Computed values: change in volume per atom, density of states near the Fermi level, distance to the site's neighbours and substitution energy of point defects in crystals that contain ruthenium

The table below lists the change in volume per atom, density of states near the Fermi level, distance to the site's neighbours and substitution energy of 13 point defects in crystals that contain ruthenium, all calculated with r2SCAN in VASP 6.6.1.

<table>
<tr><th>crystal</th><th>crystal structure</th><th>defect</th><th>change in volume (%)</th><th>DOS within 0.4 eV of the Fermi level (states/eV per atom)</th><th>mean distance to neighbours (Å)</th><th>substitution energy (eV)</th></tr>
<tr><td>RuWO5</td><td>Pmma</td><td>Nb-doped, cell of 28 atoms</td><td>0.77</td><td>0.18</td><td>1.94</td><td>-1.96</td></tr>
<tr><td>RuO2</td><td>P4_2/mnm</td><td>Pd-doped, cell of 24 atoms</td><td>0.59</td><td>0.53</td><td>2.04</td><td>1.78</td></tr>
<tr><td>TiRuO4</td><td>Cmmm</td><td>In-doped, cell of 24 atoms</td><td>2.92</td><td>0.25</td><td>2.13</td><td>5.02</td></tr>
<tr><td>Ru2B3</td><td>P6_3/mmc</td><td>Ag-doped, cell of 40 atoms</td><td>1.24</td><td>0.22</td><td>2.28</td><td>4.43</td></tr>
<tr><td>LaRu2P2</td><td>I4/mmm</td><td>Se-doped, cell of 25 atoms</td><td>1.15</td><td>0.48</td><td>2.46</td><td>1.12</td></tr>
<tr><td>Al4CoPtRu2</td><td>P4/mmm</td><td>Fe-doped, cell of 32 atoms</td><td>0.06</td><td>0.31</td><td>2.56</td><td>0.60</td></tr>
<tr><td>RuSi</td><td>CsCl type</td><td>Ge-doped, cell of 32 atoms</td><td>0.68</td><td>0.13</td><td>2.56</td><td>0.94</td></tr>
<tr><td>Al4RhRu3</td><td>Im-3m</td><td>Cu-doped, cell of 32 atoms</td><td>-0.16</td><td>0.60</td><td>2.61</td><td>1.30</td></tr>
<tr><td>Al2PtRu</td><td>Heusler</td><td>Au-doped, cell of 32 atoms</td><td>0.75</td><td>0.36</td><td>2.64</td><td>2.25</td></tr>
<tr><td>TiNbAl2Ru4</td><td>P4/mmm</td><td>Ga-doped, cell of 32 atoms</td><td>0.05</td><td>0.60</td><td>2.65</td><td>0.60</td></tr>
<tr><td>IrRu</td><td>R-3m</td><td>Ni-doped, cell of 32 atoms</td><td>-0.52</td><td>0.93</td><td>2.69</td><td>0.27</td></tr>
<tr><td>MnRu2Sb</td><td>Heusler</td><td>Sc-doped, cell of 32 atoms</td><td>0.89</td><td>0.47</td><td>2.73</td><td>-1.70</td></tr>
<tr><td>TaNb2Ru2W</td><td>P4mm</td><td>Hf-doped, cell of 24 atoms</td><td>0.53</td><td>0.78</td><td>2.80</td><td>-0.46</td></tr>
</table>

- One trend stands out: when the change in volume per atom is larger, the density of states near the Fermi level is in most cases lower.
- Looking closely, Se-doped LaRu2P2 and Ge-doped RuSi do not fit the pattern. The change in volume per atom is 1.15 % for Se-doped LaRu2P2 and 0.68 % for Ge-doped RuSi, while the density of states near the Fermi level is 0.48 states/eV per atom for Se-doped LaRu2P2 and 0.13 states/eV per atom for Ge-doped RuSi, so the density of states near the Fermi level of Se-doped LaRu2P2 is higher.
- A second exception appears when we compare Pd-doped RuO2 with Fe-doped Al4CoPtRu2. Of the two, Pd-doped RuO2 has the larger change in volume per atom (0.59 % against 0.06 %), yet its density of states near the Fermi level is higher than that of Fe-doped Al4CoPtRu2 (0.53 states/eV per atom against 0.31 states/eV per atom).
- Looking down the column, In-doped TiRuO4 has the largest change in volume per atom in the table (2.92 %), while Ni-doped IrRu has the smallest (-0.52 %).

Keep in mind that the defects are neutral and that their energies are given for exchange of atoms with the pure elements.